Minimum optical phonon frequency and volume per atom for crystals that contain phosphorus

VASP calculations with PBE give the minimum optical phonon frequency and volume per atom listed here for 6 crystals that contain phosphorus.

```
crystal            min. optical phonon at Γ (cm⁻¹)  volume per atom (Å³)
In4As3P (I-42m)                               53.0                 28.80
AlGaIn2P4 (Pmm2)                              64.4                 23.48
Ba3ZnP2O (P4/mmm)                           -118.7                 31.90
Al5As4P (R3m)                                 52.9                 22.98
Hf2Ge2PI (P4mm)                               67.6                 20.57
WP (WC type)                                 388.9                 14.66
```

Volume per atom ranges from 14.66 Å³ for WP to 31.90 Å³ for Ba3ZnP2O. The volume per atom and the minimum optical phonon frequency tend to move in opposite directions: a larger volume per atom mostly comes with a lower minimum optical phonon frequency. An exception: In4As3P has a larger volume per atom than Al5As4P (28.80 Å³ against 22.98 Å³), while its minimum optical phonon frequency is higher (53.0 cm⁻¹ against 52.9 cm⁻¹).

A negative frequency in the table marks an imaginary mode. Such a mode means the structure is unstable as given.